## Crystals that contain tin, calculated band gaps

Set: 13 crystals that contain tin. Quantities: band gaps. Source: vdW-DF-cx calculations in SIESTA. The crystal structures were relaxed beforehand with PBEsol. The mean atomic mass is not a calculated result. It follows from the formula. Whether each crystal can be made is not known from these calculations. Some are paper structures only.

```
crystal      structure  mean atomic mass (u)  band gap (eV)
Co2CuAg3Sn2      P-4m2                    93            0.0
Ba2TiSnO6       P4/mmm                    54            1.9
Ca2TiSnO6       P4/mmm                    34            1.8
Sr2TiSnO6       P4/mmm                    44            1.9
CdSnPbS3          P3m1                    89            0.4
BaZr2SnO6       P4/mmm                    53            3.1
Si4Ge5Sn          Imm2                    59            0.3
GeSnPb3             Cm                   163            0.0
NbFe6Sn6        P6/mmm                    88            0.0
GeSn         NiAs type                    96            0.0
HfSnO4          P2_1/m                    60            2.7
SiGeSn2O8         Immm                    39            1.2
Nb2SnPb3O9      P4/mmm                    71            0.0
```

Group 1: the 7 crystals that contain oxygen, mean band gap 1.8 eV. Group 2: all others, mean band gap 0.1 eV. A larger band gap usually goes with a lower mean atomic mass in this table. Compare HfSnO4 and SiGeSn2O8. HfSnO4 has the larger band gap, 2.7 eV against 1.2 eV. Its mean atomic mass, 60 u, is still higher than the 39 u of SiGeSn2O8.